Calculated values of minimum direct gap, surface energy, electron affinity and ionisation energy for 9 films with (110) faces that contain tellurium follow. Method: LDA. Program: GPAW 26.7.0.

| crystal | crystal structure | film | minimum direct gap (eV) | surface energy (J/m²) | electron affinity (eV) | ionisation energy (eV) |
|---|---|---|---|---|---|---|
| ZnTe(110) | zinc blende | 8.5 Å | 1.855 | 0.4 | 3.4 | 5.3 |
| SnPb2TeSe2(110) | I4/mmm | 9.2 Å | 0.205 | 0.4 | 4.1 | 4.3 |
| PbTe(110) | rock salt | 9.0 Å | 0.828 | 0.4 | 4.2 | 4.9 |
| AlAgTe2(110) | I-42d | 8.8 Å | 1.436 | 0.4 | 4.2 | 5.5 |
| CdTe(110) | zinc blende | 13.6 Å | 1.147 | 0.4 | 4.2 | 5.4 |
| CsSc3Au2Te6(110) | C2/m | 4.0 Å | 0.807 | 0.5 | 4.4 | 5.2 |
| Sb4Te5Se(110) | C2/m | 7.1 Å | 0.489 | 0.4 | 4.5 | 4.9 |
| AgInTe2(110) | I-42d | 6.7 Å | 0.914 | 0.4 | 4.7 | 5.4 |
| InCuTe2(110) | I-42d | 6.5 Å | 0.631 | 0.4 | 4.8 | 5.0 |

Range of the minimum direct gap: from 0.205 eV for SnPb2TeSe2(110) to 1.855 eV for ZnTe(110). A larger minimum direct gap mostly goes with a higher ionisation energy in this table. Compare ZnTe(110) and CdTe(110): minimum direct gap 1.855 eV against 1.147 eV, ionisation energy 5.3 eV against 5.4 eV. Despite the larger minimum direct gap, ZnTe(110) has the lower ionisation energy.